### Table of band gap, formation energy and effective hole mass for crystals that contain magnesium

Listed below are 15 crystals that contain magnesium with their band gap, formation energy and effective hole mass, all calculated in VASP 6.6.1 with PBEsol.

```
crystal               band gap (eV)  formation energy (eV/atom)  hole mass (mₑ)
MgBe2B2O6 (Pnnm)              6.018                       -2.46            1.61
Mg2Cd2SiSnO8 (Imm2)           1.307                       -2.02            1.16
Mg2Zn5O7 (Cm)                 1.237                       -1.83            0.62
Mg3ZnSeS3 (Pm)                2.539                       -1.22            0.51
Mg5TeSe2S2 (I4mm)             1.257                       -1.21            0.46
MgZnS2 (Cm)                   2.722                       -1.11            0.55
Mg5Hg3SeS7 (P3m1)             0.612                       -0.92            0.35
Mg3Ag2S4 (P-43m)              1.091                       -0.88            0.31
MgPb2S3 (P-3m1)               0.314                       -0.81            0.22
RbLaMg4As4 (P2/m)             0.932                       -0.80            0.28
MgZn8CdSe10 (P3m1)            0.934                       -0.69            0.42
Mg2Hg3S5 (Imm2)               0.690                       -0.66            0.27
MgZnSnSe4 (Ama2)              1.132                       -0.64            0.37
MgZn3Te4 (Pm)                 1.256                       -0.49            0.26
MgGeAsP (I2_12_12_1)          1.157                       -0.26            0.21
```

In most cases, a crystal with a larger effective hole mass has a lower formation energy. MgZnSnSe4 runs against this: its effective hole mass is larger than that of MgPb2S3 (0.37 mₑ against 0.22 mₑ), yet its formation energy is higher (-0.64 eV/atom against -0.81 eV/atom). Averaged over the 3 crystals that contain oxygen, the effective hole mass is 1.13 mₑ, against 0.35 mₑ for the rest.